Table of maximum gap near the Fermi level and maximum atomic spin moment for point defects in crystals that contain aluminium

The table lists the maximum gap near the Fermi level and maximum atomic spin moment of 7 point defects in crystals that contain aluminium, calculated with PBE in GPAW. A prior r2SCAN relaxation fixes the structures used here.

```json
[
  {"crystal": "Al2GaF9", "crystal structure": "Cmmm", "defect": "O-doped, cell of 24 atoms", "max. gap near the Fermi level (eV)": 3.739, "max. spin moment of an atom (μB)": 0.5},
  {"crystal": "Al4Bi2O9", "crystal structure": "Pbam", "defect": "Bi vacancy, cell of 29 atoms", "max. gap near the Fermi level (eV)": 3.114, "max. spin moment of an atom (μB)": 0.3},
  {"crystal": "Al2InN3", "crystal structure": "Cmc2_1", "defect": "Al vacancy (site 1 of 2), cell of 23 atoms", "max. gap near the Fermi level (eV)": 0.730, "max. spin moment of an atom (μB)": 0.2},
  {"crystal": "Al2GaInN4", "crystal structure": "I-4", "defect": "Ga vacancy, cell of 39 atoms", "max. gap near the Fermi level (eV)": 1.414, "max. spin moment of an atom (μB)": 0.2},
  {"crystal": "YAlO3", "crystal structure": "R32", "defect": "16.7% N", "max. gap near the Fermi level (eV)": 2.662, "max. spin moment of an atom (μB)": 0.3},
  {"crystal": "AlHO2", "crystal structure": "Pa-3", "defect": "P-doped, cell of 32 atoms", "max. gap near the Fermi level (eV)": 2.216, "max. spin moment of an atom (μB)": 0.3},
  {"crystal": "Al5AsP4", "crystal structure": "Imm2", "defect": "P vacancy (site 1 of 2), cell of 29 atoms", "max. gap near the Fermi level (eV)": 0.762, "max. spin moment of an atom (μB)": 0.1}
]
```

The maximum gap near the Fermi level and the maximum atomic spin moment mostly increase together across the table. The P vacancy in Al5AsP4 and the Al vacancy in Al2InN3 go the other way. The P vacancy in Al5AsP4 has the larger maximum gap near the Fermi level, 0.762 eV against 0.730 eV, and still its maximum atomic spin moment is smaller, 0.1 μB against 0.2 μB. Averaged over the 3 crystals that contain oxygen, the maximum gap near the Fermi level is 2.664 eV. The other crystals average 1.661 eV.